Listed below are the band gaps of 8 crystals of space group P1, as calculated with rSCAN in GPAW. The atomic positions and cell shapes were relaxed with r2SCAN first. Keep in mind that the mean atomic mass comes from the chemical formula, not from the calculations.

| crystal | band gap (eV) | mean atomic mass (u) |
|---|---|---|
| Na3AgGe2S6 | 1.90 | 42.9 |
| SiGeSnO6 | 3.68 | 35.0 |
| ZnCu2GeTe2Se2 | 0.22 | 84.8 |
| Ga2In4As3P3 | 0.64 | 76.4 |
| RbK3Sn2I12 | 1.10 | 109.1 |
| Rb3KSn2I12 | 0.99 | 114.2 |
| AlCuS2 | 1.22 | 38.7 |
| NaAg3Ge2S6 | 1.32 | 57.0 |

The band gap is largest for SiGeSnO6 (3.68 eV) and smallest for ZnCu2GeTe2Se2 (0.22 eV). On the whole, a larger band gap tends to come with a lower mean atomic mass. RbK3Sn2I12 and Ga2In4As3P3 go against this tendency. With a band gap of 1.10 eV, RbK3Sn2I12 is above Ga2In4As3P3 (0.64 eV), while the mean atomic mass of RbK3Sn2I12, 109.1 u, is higher than that of Ga2In4As3P3, 76.4 u. Whether all of these crystals can be made is not something these calculations answer. A few of them are known only on paper.